The minimum direct gaps shown below were not measured but calculated, with HSE06 in VASP 6.6.1, for 8 crystals with the wurtzite structure. Before these calculations, the crystal structures had already been relaxed with a different method, r2SCAN. The mean atomic mass is listed only for comparison, since it can be found from the formula without any calculation.

```json
[
  {"crystal": "CdTe", "mean atomic mass (u)": 120.0, "minimum direct gap (eV)": 1.5},
  {"crystal": "SnC", "mean atomic mass (u)": 65.4, "minimum direct gap (eV)": 1.8},
  {"crystal": "CuF", "mean atomic mass (u)": 41.3, "minimum direct gap (eV)": 2.3},
  {"crystal": "LaN", "mean atomic mass (u)": 76.5, "minimum direct gap (eV)": 2.5},
  {"crystal": "BP", "mean atomic mass (u)": 20.9, "minimum direct gap (eV)": 3.6},
  {"crystal": "GeC", "mean atomic mass (u)": 42.3, "minimum direct gap (eV)": 4.0},
  {"crystal": "SiC", "mean atomic mass (u)": 20.0, "minimum direct gap (eV)": 5.1},
  {"crystal": "AlN", "mean atomic mass (u)": 20.5, "minimum direct gap (eV)": 5.6}
]
```

In most cases, the crystal with the larger minimum direct gap of a pair is also the one whose mean atomic mass is lower, so one property tends to fall as the other rises. Not every pair follows the trend, however. LaN has a larger minimum direct gap than SnC, with 2.5 eV compared with 1.8 eV, but its mean atomic mass of 76.5 u is higher than the 65.4 u of SnC. Going down a group of the periodic table, the minimum direct gap drops steadily in the series SiC 5.1 eV, GeC 4.0 eV, SnC 1.8 eV.